## Lattice parameter c and volume per atom of crystals of space group Pmn2_1

Calculations with PW91 in SIESTA yielded the lattice parameter c and volume per atom of 10 crystals of space group Pmn2_1, which are listed below.

```
crystal,c (Å),volume per atom (Å³)
Al2CoNi,4.982,12.215
CdHgS2,6.879,26.623
Pt2SiGe,6.112,16.383
YTi2AgO6,5.377,11.542
Ir2SiGe,6.348,15.358
Ni2SiGe,5.789,13.105
LiYTi2O6,5.253,11.007
YTi2CuO6,5.266,11.417
YTi2AuO6,5.470,12.203
CoNiGe2,5.950,13.593
```

The lattice parameter c tends to be larger where the volume per atom is larger, although the trend is not strict. An exception is Al2CoNi: its volume per atom (12.215 Å³) is larger than that of YTi2AgO6 (11.542 Å³), yet its lattice parameter c (4.982 Å) is smaller than that of YTi2AgO6 (5.377 Å). Replacing one element by the next member of its group raises the volume per atom each time: YTi2CuO6 11.417 Å³, YTi2AgO6 11.542 Å³, YTi2AuO6 12.203 Å³.